# Band gap and mean nearest-neighbour distance for a set of crystals of space group F-43m that contain fluorine

Calculations with PBEsol in GPAW give the band gap and mean nearest-neighbour distance of the 8 crystals of space group F-43m that contain fluorine listed here.

| crystal | band gap (eV) | mean nearest-neighbour distance (Å) |
|---|---|---|
| CsRbAgBiF6 | 2.40 | 2.47 |
| CsKNiF6 | 1.70 | 2.07 |
| RbKNiF6 | 1.73 | 2.04 |
| CsNaGeF6 | 5.78 | 2.03 |
| KNaVF6 | 0.00 | 2.02 |
| Li4FeF7 | 1.68 | 1.87 |
| Li4MnF7 | 0.00 | 1.86 |
| InBSF4 | 0.00 | 1.84 |

- The largest mean nearest-neighbour distance in the table belongs to CsRbAgBiF6 (2.47 Å), the smallest to InBSF4 (1.84 Å).
- The band gap generally follows the mean nearest-neighbour distance. A larger mean nearest-neighbour distance usually comes with a larger band gap, though not in every case.
- One counterexample is CsKNiF6, whose mean nearest-neighbour distance of 2.07 Å is larger than that of CsNaGeF6 (2.03 Å), although its band gap, 1.70 eV, is smaller than the 5.78 eV of CsNaGeF6.
- CsNaGeF6 and KNaVF6 have nearly the same mean nearest-neighbour distance (2.03 Å and 2.02 Å) but clearly different values of the band gap: 5.78 eV and 0.00 eV.